Calculated values: defect formation energy and maximum shift of a host atom of indium vacancies in crystals that contain antimony

For 11 indium vacancies in crystals that contain antimony, the table gives the defect formation energy and maximum shift of a host atom as calculated with PBEsol in VASP.

```json
[
  {"crystal": "InSb", "crystal structure": "Cmcm", "defect": "In vacancy (site 1 of 2), cell of 23 atoms", "defect formation energy (eV)": 0.870, "max. shift of a host atom (Å)": 1.0},
  {"crystal": "In7Au4Sb", "crystal structure": "Amm2", "defect": "In vacancy (site 2 of 5), cell of 23 atoms", "defect formation energy (eV)": 0.949, "max. shift of a host atom (Å)": 0.1},
  {"crystal": "GaIn3Sb2As2", "crystal structure": "Pm", "defect": "In vacancy (site 1 of 3), cell of 31 atoms", "defect formation energy (eV)": 1.509, "max. shift of a host atom (Å)": 0.8},
  {"crystal": "InAlSb2", "crystal structure": "P3m1", "defect": "In vacancy, cell of 35 atoms", "defect formation energy (eV)": 1.926, "max. shift of a host atom (Å)": 0.5},
  {"crystal": "Al3InSb4", "crystal structure": "P-43m", "defect": "In vacancy, cell of 31 atoms", "defect formation energy (eV)": 2.102, "max. shift of a host atom (Å)": 0.5},
  {"crystal": "AlIn2Sb3", "crystal structure": "I-4m2", "defect": "In vacancy, cell of 29 atoms", "defect formation energy (eV)": 2.289, "max. shift of a host atom (Å)": 0.6},
  {"crystal": "Ga2In2SbP3", "crystal structure": "Cmm2", "defect": "In vacancy, cell of 31 atoms", "defect formation energy (eV)": 2.571, "max. shift of a host atom (Å)": 0.9},
  {"crystal": "In2SbAs", "crystal structure": "R3m", "defect": "In vacancy (next to 3 As and 1 Sb), cell of 31 atoms", "defect formation energy (eV)": 2.661, "max. shift of a host atom (Å)": 0.9},
  {"crystal": "In3Sb2As", "crystal structure": "P3m1", "defect": "In vacancy (next to 3 As and 1 Sb), cell of 23 atoms", "defect formation energy (eV)": 2.784, "max. shift of a host atom (Å)": 0.6},
  {"crystal": "AlInSbAs", "crystal structure": "P3m1", "defect": "In vacancy (next to 4 As), cell of 35 atoms", "defect formation energy (eV)": 2.865, "max. shift of a host atom (Å)": 0.4},
  {"crystal": "In6SbAs2P3", "crystal structure": "P-4m2", "defect": "In vacancy (site 3 of 3), cell of 23 atoms", "defect formation energy (eV)": 3.654, "max. shift of a host atom (Å)": 0.3}
]
```

No clear relation between defect formation energy and maximum shift of a host atom appears in these data. In the table, the highest defect formation energy belongs to the In vacancy in In6SbAs2P3 (3.654 eV) and the lowest defect formation energy to the In vacancy in InSb (0.870 eV). For the 5 crystals that contain arsenic, the mean defect formation energy is 2.695 eV, compared with 1.784 eV for the rest. Only neutral defects are treated, and atoms are exchanged with the pure elements.